We report here the surface energy and mean nearest-neighbour distance of 10 films with (10-10) faces, each calculated with PET-OMat-S in UPET 0.3.1.

| crystal | crystal structure | film | surface energy (J/m²) | mean nearest-neighbour distance (Å) |
|---|---|---|---|---|
| Na3LiI4(10-10) | R-3m | 6.5 Å | 0.19 | 2.90 |
| Na2LiSn(10-10) | P6_3/mmc | 8.7 Å | 0.52 | 2.94 |
| ZnNiSn2(10-10) | P-3m1 | 14.4 Å | 0.73 | 2.56 |
| NiSb(10-10) | NiAs type | 10.3 Å | 0.89 | 2.54 |
| Al2Cu(10-10) | CdI2 type | 5.0 Å | 0.96 | 2.46 |
| HfSi(10-10) | NiAs type | 9.7 Å | 1.29 | 2.67 |
| TiNbN2(10-10) | P-3m1 | 10.1 Å | 1.50 | 2.12 |
| ZrN(10-10) | NiAs type | 10.9 Å | 1.51 | 2.26 |
| Ni(10-10) | hcp | 8.5 Å | 2.05 | 2.43 |
| TaN(10-10) | P-62m | 12.1 Å | 2.12 | 2.09 |

Across the table, mean nearest-neighbour distance and surface energy broadly move in opposite directions. Exceptions do occur. HfSi(10-10) has a larger mean nearest-neighbour distance than NiSb(10-10) (2.67 Å against 2.54 Å), yet its surface energy is higher (1.29 J/m² against 0.89 J/m²).

Nor does the tendency hold for Ni(10-10) and TiNbN2(10-10). Here the mean nearest-neighbour distance of Ni(10-10), 2.43 Å, is larger than the 2.12 Å of TiNbN2(10-10), but the corresponding surface energy values are 2.05 J/m² and 1.50 J/m², so the surface energy of Ni(10-10) is higher. For Al2Cu(10-10) and Ni(10-10), the mean nearest-neighbour distance is nearly identical (2.46 Å, 2.43 Å), while the surface energy differs clearly (0.96 J/m², 2.05 J/m²).